# Computed density of states near the Fermi level and work function for films with (101) faces

We calculated the density of states near the Fermi level and work function of 13 films with (101) faces with LDA, using SIESTA, and list them in the following table. The structures had been relaxed with PBEsol before these calculations.

```
crystal        crystal structure                     film  DOS within 0.2 eV of the Fermi level (states/eV per atom)  work function (eV)
NiRuSi4(101)                   –  13 Å, Si at the surface                                                       0.34               5.112
WSi2(101)                 I4/mmm                    8.9 Å                                                       0.44               5.091
W2B(101)                  I4/mcm                    7.2 Å                                                       0.56               4.336
CsMn2P2(101)              I4/mmm                   10.9 Å                                                       0.66               3.816
TiSb2(101)                I4/mcm                    8.7 Å                                                       0.67               4.226
BaCr2As2(101)             I4/mmm                   11.5 Å                                                       0.75               4.076
Ti4NbRu5(101)               P4/m                    8.4 Å                                                       0.78               3.603
TlNi2Se2(101)             I4/mmm                    3.7 Å                                                       0.81               4.510
Ta2Si(101)                     –  10 Å, Si at the surface                                                       0.82               4.022
Zr2Si(101)                I4/mcm                    8.2 Å                                                       0.87               3.146
Zr2Ir(101)                I4/mcm                    6.4 Å                                                       1.22               3.592
Co2B(101)                 I4/mcm                    4.8 Å                                                       1.28               4.893
PdPt(101)                 P4/mmm                   11.2 Å                                                       1.95               5.788
```

The work function is largest for PdPt(101), at 5.788 eV, and smallest for Zr2Si(101), at 3.146 eV. Within these crystals, the density of states near the Fermi level gives little guide to the work function.